Calculated values (LDA, VASP 6.6.1) of the layer spacing, mean nearest-neighbour distance and minimum direct gap are tabulated for 6 sheets that contain indium.

| crystal | form | layer spacing (Å) | mean nearest-neighbour distance (Å) | minimum direct gap (eV) |
|---|---|---|---|---|
| In2TeSe | 2 layers | 8.70 | 2.710 | 0.8 |
| InTe | parallel, Te over In | 8.57 | 2.778 | 1.0 |
| GaIn3Te2Se2 | 2 layers | 8.51 | 2.614 | 0.9 |
| InSe | 3 layers | 8.25 | 2.622 | 0.9 |
| GaInSe2 | 3 layers | 8.08 | 2.532 | 0.9 |
| GaInS2 | turned 180°, S over a hollow | 7.75 | 2.409 | 1.5 |

The largest mean nearest-neighbour distance in the table is found for InTe (2.778 Å), the smallest for GaInS2 (2.409 Å). The mean nearest-neighbour distance and the layer spacing tend to increase together. InTe and In2TeSe run against this. InTe has the larger mean nearest-neighbour distance (2.778 Å against 2.710 Å), but its layer spacing, 8.57 Å, is smaller than the 8.70 Å of In2TeSe.